# Electron affinity and minimum direct gap in a set of films that contain fluorine

Calculations with HSE06@PBE, performed in GPAW 26.7.0, provide the electron affinity and minimum direct gap of the 7 films that contain fluorine tabulated below. Structural relaxation had been performed separately, with PBEsol, before the values reported here were computed.

```
crystal       crystal structure   film  electron affinity (eV)  minimum direct gap (eV)
KLuF4(11-20)               R-3m  5.8 Å                   1.735                     8.97
Na4H3F(110)              P4/mmm  4.7 Å                   0.882                     4.17
LiAgF4(001)              P2_1/c  4.0 Å                   6.210                     3.75
CsHF2(100)               I4/mcm  9.2 Å                   0.887                     8.34
CsBrF(110)               I4/mmm  6.1 Å                   2.533                     4.00
KNaF2(11-20)               R-3m  5.2 Å                   0.977                     6.52
PdF4(100)                I4_1md  6.6 Å                   8.944                     1.33
```

In general, the minimum direct gap is smaller where the electron affinity is larger. The trend does not hold for all pairs. The electron affinity of KLuF4(11-20) is larger than that of Na4H3F(110) (1.735 eV against 0.882 eV), but its minimum direct gap is larger (8.97 eV against 4.17 eV). The crystals KLuF4(11-20) and PdF4(100) mark the two ends of the range in minimum direct gap, with 8.97 eV and 1.33 eV, respectively.